A table of films with (110) faces with their minimum direct gap and electron affinity

We start from a table of 17 films with (110) faces. The columns give the minimum direct gap and electron affinity, which were obtained from r2SCAN calculations run in GPAW 26.7.0. The structures used here were relaxed beforehand with PBE.

\begin{tabular}{lrrrr}
\hline
crystal & crystal structure & film & minimum direct gap (eV) & electron affinity (eV) \\
\hline
TiSnSe4(110) & Imma & 5.3 Å & 0.824 & 5.2 \\
AgGaS2(110) & I-42d & 10.2 Å & 1.980 & 4.2 \\
NaCl(110) & rock salt & 10.0 Å & 5.038 & 1.5 \\
SiC(110) & zinc blende & 7.7 Å, H-capped & 2.603 & 2.8 \\
Ga5Sb2As3(110) & – & 10 Å, Sb at the surface & 0.957 & 4.1 \\
CsH(110) & CsCl type & 21.8 Å & 3.193 & 0.4 \\
GaCuTe2(110) & I-42d & 8.6 Å & 1.241 & 3.9 \\
SiGe(110) & zinc blende & 7.9 Å, H-capped & 1.500 & 3.2 \\
CsI(110) & CsCl type & 9.9 Å & 3.981 & 1.2 \\
BP(110) & – & 10 Å, P at the surface & 1.798 & 5.0 \\
GaAs(110) & zinc blende & 4.1 Å & 2.082 & 3.7 \\
SiSe2(110) & I-42d & 10.6 Å & 2.249 & 4.2 \\
AlCuTe2(110) & I-42d & 10.8 Å & 1.497 & 4.1 \\
BeS(110) & zinc blende & 12.1 Å & 3.829 & 3.6 \\
AlAs(110) & zinc blende & 6.1 Å & 0.835 & 5.0 \\
InP(110) & zinc blende & 12.6 Å & 1.332 & 4.1 \\
GaP(110) & zinc blende & 3.9 Å & 2.413 & 3.7 \\
\hline
\end{tabular}

If we sort by electron affinity, TiSnSe4(110) comes out on top with 5.2 eV and CsH(110) ends up last with 0.4 eV. Here the two properties run against each other: where the minimum direct gap is larger, the electron affinity is usually smaller. Compare AgGaS2(110) and GaCuTe2(110). AgGaS2(110) has the larger minimum direct gap, 1.980 eV against 1.241 eV. But its electron affinity, 4.2 eV, is larger than the 3.9 eV of GaCuTe2(110). A further exception is found with BP(110) and Ga5Sb2As3(110). Of the two, BP(110) has the larger minimum direct gap, 1.798 eV compared with 0.957 eV for Ga5Sb2As3(110), but its electron affinity is larger, at 5.0 eV against 4.1 eV.